### Calculated formation energy, mean nearest-neighbour distance and density of crystals that contain lanthanum

This table gives calculated values of the formation energy, mean nearest-neighbour distance and density for 14 crystals that contain lanthanum. The calculations used PBEsol as implemented in VASP 6.6.1. The mean atomic mass in the table is not a result of the calculations but follows directly from the chemical formula.

```
crystal,formation energy (eV/atom),mean nearest-neighbour distance (Å),density (g/cm³),mean atomic mass (u)
LaNbC2 (R-3m),-0.18,2.35,7.5,64
La3Fe4Os4B6 (Fmm2),-0.32,2.23,11.1,86
La3CdHg2 (P-3m1),-0.47,3.29,9.1,155
NaLaCd4P4 (P2/m),-0.49,2.67,5.5,74
LaMg2Ge2 (P-3m1),-0.49,2.80,4.5,67
LaCoAgSi2 (I-4m2),-0.52,2.59,6.9,72
La2ZnNiSb4 (P-4m2),-0.75,2.90,7.7,111
NaLi2LaSb2 (P-3m1),-0.84,2.91,4.9,70
LaPt (Cmcm),-1.11,3.00,11.4,167
LaAgW2O8 (C2/m),-2.31,1.93,7.5,62
La2Br3Cl3 (P-3),-2.35,2.95,4.6,78
LaGaO3 (cubic perovskite),-2.76,2.09,7.4,51
KLa2TaO6 (P2_1/c),-3.12,2.12,6.4,59
La4Hf3TiO14 (R-3m),-3.62,2.11,7.6,62
```

On the whole, the mean atomic mass and the mean nearest-neighbour distance rise together: where the mean atomic mass is higher, the mean nearest-neighbour distance is mostly larger too. One counterexample is La3Fe4Os4B6, whose mean atomic mass of 86 u is higher than that of LaMg2Ge2 (67 u), although its mean nearest-neighbour distance, 2.23 Å, is smaller than the 2.80 Å of LaMg2Ge2. Among these crystals, the mean nearest-neighbour distance is largest for La3CdHg2 and smallest for LaAgW2O8, at 3.29 Å and 1.93 Å respectively.

These calculations say nothing about whether each crystal can be made, and some of the crystals exist only on paper.